For 6 crystals of four elements, the table gives the shear modulus, volume per atom, bulk modulus and minimum optical phonon frequency, as calculated with SOGGA in VASP 6.6.1.

<table>
<tr><th>crystal</th><th>shear modulus (GPa)</th><th>volume per atom (Å³)</th><th>bulk modulus (GPa)</th><th>min. optical phonon at Γ (cm⁻¹)</th></tr>
<tr><td>YSc2InN4 (P4/mmm)</td><td>131.60</td><td>12.34</td><td>191</td><td>-74.1</td></tr>
<tr><td>Mg2AlCuSe4 (I-42m)</td><td>18.64</td><td>23.45</td><td>60</td><td>56.6</td></tr>
<tr><td>In4SeC2S (I-4)</td><td>35.80</td><td>20.87</td><td>85</td><td>63.4</td></tr>
<tr><td>MgZn2SeS2 (I-4m2)</td><td>25.29</td><td>21.17</td><td>68</td><td>71.4</td></tr>
<tr><td>Zn2BeSeS2 (I-4m2)</td><td>37.59</td><td>18.25</td><td>81</td><td>72.4</td></tr>
<tr><td>Al4SeC2S (I-4)</td><td>62.28</td><td>15.70</td><td>113</td><td>152.9</td></tr>
</table>

Shear modulus and volume per atom put the crystals in opposite orders throughout. Range of the volume per atom: from 12.34 Å³ for YSc2InN4 to 23.45 Å³ for Mg2AlCuSe4. The phonon table uses negative numbers to denote imaginary frequencies. An imaginary frequency means the structure is unstable in the form considered. These calculations do not show whether all of these crystals can be made. Some of them exist only on paper.